## Crystals of 5 elements, calculated band gap and effective electron mass

The 7 crystals of 5 elements in the table come with their band gap and effective electron mass. These are PBEsol results from CP2K. All calculations start from structures relaxed with PBE. Mean atomic masses were not calculated. They were taken from the formulas.

```
crystal        structure  band gap (eV)  electron mass (mₑ)  mean atomic mass (u)
K4Na2Al2As3P          Cm            1.0                0.15                 42.67
K4Na2Al2AsP3          Cm            1.3                0.18                 35.35
Ba4ZrHfSn2O12     I4/mmm            1.9                0.29                 62.42
YInSiGeO7             P1            3.0                0.39                 37.86
SrLi8CdB4O12        P2/m            3.4                0.72                 18.88
ZrHfSiGeO8            Pm            3.7                0.81                 41.54
KLiTaNbO6             R3            2.6                0.85                 41.59
```

Where the effective electron mass is larger, the band gap is usually larger too. An example against the trend: KLiTaNbO6 has an effective electron mass of 0.85 mₑ, SrLi8CdB4O12 one of 0.72 mₑ. The band gap of KLiTaNbO6 is 2.6 eV, which is smaller than 3.4 eV for SrLi8CdB4O12.